Crystals of four elements and their calculated refractive index at 193 nm and band gap

Calculations with TASK in VASP 6.6.1 give the refractive index at 193 nm and band gap for the 8 crystals of four elements in the table below. The atomic positions and cell shapes come from an earlier relaxation with HSE06. The mean atomic mass is not a result of the calculations. It follows directly from the formula of each crystal.

| crystal | refractive index at 193 nm | band gap (eV) | mean atomic mass (u) |
|---|---|---|---|
| Ba2TaBiO6 (C2/m) | 2.6 | 3.5 | 76.1 |
| Mg4ZnHgAs4 (P3m1) | 1.8 | 1.0 | 66.3 |
| AlGaTeS2 (Imm2) | 2.6 | 3.0 | 57.7 |
| AlGaTeS2 (Pmm2) | 2.8 | 3.3 | 57.7 |
| Ti2SnPbO6 (I4mm) | 2.6 | 2.0 | 51.8 |
| CuBSeS (I2_12_12_1) | 2.5 | 2.2 | 46.3 |
| MgBeGe2P4 (I-4) | 2.1 | 1.8 | 37.8 |
| LaYAl2O6 (P4/mmm) | 2.6 | 4.5 | 37.8 |

In most of the table, the band gap grows with the refractive index at 193 nm, so that a higher refractive index at 193 nm tends to come with a larger band gap. One exception: AlGaTeS2 (Pmm2) has a higher refractive index at 193 nm than LaYAl2O6 (2.8 against 2.6), while its band gap is smaller (3.3 eV against 4.5 eV).

Of the crystals in the table, 3 contain aluminium. Their mean refractive index at 193 nm is 2.7, while that of the others is 2.3. Of all the crystals in the table, AlGaTeS2 (Pmm2) has the highest refractive index at 193 nm, 2.8, and Mg4ZnHgAs4 the lowest, 1.8.